## Crystals that contain hafnium and their effective electron mass and density

For 11 crystals that contain hafnium we ran PBEsol calculations in VASP. The table shows the resulting effective electron mass and density.

| crystal | structure | electron mass (mₑ) | density (g/cm³) |
|---|---|---|---|
| Ba4ZrHfPb2O12 | I4/mmm | 0.20 | 7.8 |
| Hf3Sn3N8 | R3 | 0.27 | 7.9 |
| HfPt2SnS8 | C2/m | 0.35 | 6.2 |
| HfSi2N4 | R3m | 0.45 | 6.9 |
| ZrHf2SnO8 | P-4m2 | 0.45 | 8.7 |
| Sr4ZrHfSn2O12 | I4/m | 0.46 | 6.5 |
| BaHfGa2O6 | P4/mmm | 0.55 | 8.2 |
| Hf3SiO8 | P2/m | 0.61 | 8.5 |
| Cs2HfS3 | P2_1/m | 0.71 | 5.3 |
| HfO2 | P4_2/nmc | 0.85 | 10.8 |
| Hf2TiO6 | C222 | 1.35 | 4.1 |

Among these crystals, HfO2 has the highest density (10.8 g/cm³) and Hf2TiO6 the lowest (4.1 g/cm³). We do not see any clear link between density and effective electron mass for these crystals.